Values of net spin moment per atom and density of states near the Fermi level for crystals that contain silicon

Here 6 crystals that contain silicon are listed with net spin moment per atom and density of states near the Fermi level. These values were calculated in GPAW with SCAN. Before these calculations, all structures were relaxed with PBEsol. The mean atomic mass is taken from the formula, not from the calculations.

| crystal | net moment per atom (μB) | mean atomic mass (u) | DOS within 0.2 eV of the Fermi level (states/eV per atom) |
|---|---|---|---|
| VNiSi (half-Heusler) | 0.33 | 45.9 | 1.03 |
| VPtSi (half-Heusler) | 0.33 | 91.4 | 0.54 |
| Co2Ni2SiGe (P3m1) | 0.34 | 56.0 | 0.48 |
| CoSi (P4/mmm) | 0.37 | 43.5 | 0.43 |
| Co2Pt2SiGe (P3m1) | 0.37 | 101.5 | 0.42 |
| CoSi (CsCl type) | 0.45 | 43.5 | 0.29 |

In most pairs of crystals, the one with the larger net spin moment per atom has the lower density of states near the Fermi level.